## Table of elastic constant C33, transverse speed of sound and minimum optical phonon frequency for crystals of three elements

The elastic constant C33, transverse speed of sound and minimum optical phonon frequency shown here for 15 crystals of three elements come from MACE-MPA-0 calculations run in MACE.

| crystal | structure | C33 (GPa) | transverse speed of sound (km/s) | min. optical phonon at Γ (cm⁻¹) |
|---|---|---|---|---|
| TaVC | P-3m1 | 486.9 | 3.221 | 78.66 |
| Ta2AsP | P-6m2 | 376.3 | 3.063 | 95.77 |
| Ti3Nb2N5 | R-3m | 356.6 | 4.609 | 100.02 |
| BeGeN2 | I-42d | 313.5 | 5.470 | 255.60 |
| TiCo2Ni | P4/mmm | 301.3 | 3.806 | 173.92 |
| NbAl10W | P312 | 286.5 | 4.022 | 112.67 |
| In2Ni3Sn | P-6m2 | 196.4 | 2.425 | 69.00 |
| Ga2CdO4 | R3m | 191.3 | 2.490 | 76.05 |
| GaInP2 | R3m | 135.6 | 2.817 | 67.78 |
| Mn2NiAg | P4/mmm | 134.8 | 2.436 | 106.02 |
| InCuAg2 | P3m1 | 122.0 | 1.465 | 52.27 |
| Zn4TeS3 | P3m1 | 116.7 | 2.315 | 37.79 |
| Eu2TeS | P4/mmm | 103.6 | 2.058 | 37.44 |
| CeGd2O3 | I-4m2 | 103.5 | 1.868 | 76.41 |
| SrMnIn2 | I4/mmm | 30.1 | 1.716 | 14.02 |

As a rule, a higher transverse speed of sound goes with a higher minimum optical phonon frequency in this table, though not in every case. One exception is TaVC: its transverse speed of sound is higher than that of Mn2NiAg (3.221 km/s against 2.436 km/s), yet its minimum optical phonon frequency is lower (78.66 cm⁻¹ against 106.02 cm⁻¹). Minimum optical phonon frequency ranges from 14.02 cm⁻¹ for SrMnIn2 to 255.60 cm⁻¹ for BeGeN2.